For 9 crystals that contain phosphorus, density, estimated Vickers hardness and transverse speed of sound were calculated with PET-OMat-S+D3(BJ) using UPET. The results are listed below.

\begin{tabular}{lrrr}
\hline
crystal & density (g/cm³) & estimated Vickers hardness (GPa) & transverse speed of sound (km/s) \\
\hline
Al5AsP4 (I-4) & 2.67 & 6.8 & 4.1 \\
Al2AsP (Pmn2\_1) & 3.09 & 6.4 & 3.7 \\
AlGa2In2P5 (C2) & 4.12 & 5.9 & 3.1 \\
AlGaIn2P4 (P-4m2) & 4.11 & 5.6 & 3.0 \\
Ga3In2P5 (R3m) & 4.42 & 5.8 & 2.9 \\
Al3In3As2P4 (Cm) & 4.10 & 5.3 & 2.9 \\
AlGaIn3AsP4 (Cm) & 4.48 & 5.3 & 2.8 \\
Al3Ga3Sb3As2P (P31c) & 4.59 & 4.8 & 2.6 \\
In4SbAsP2 (Amm2) & 5.21 & 3.8 & 2.2 \\
\hline
\end{tabular}

Estimated Vickers hardness and transverse speed of sound tend to rise together: where estimated Vickers hardness is higher, transverse speed of sound is usually higher. The tendency does not hold for Ga3In2P5 and AlGaIn2P4. With estimated Vickers hardness values of 5.8 GPa and 5.6 GPa, the transverse speed of sound of Ga3In2P5 is lower: 2.9 km/s against 3.0 km/s. Averaged over the 6 crystals that contain indium, transverse speed of sound is 2.8 km/s. Over the other crystals it is 3.5 km/s. These calculations do not show whether all of these crystals can be made. Some exist only on paper.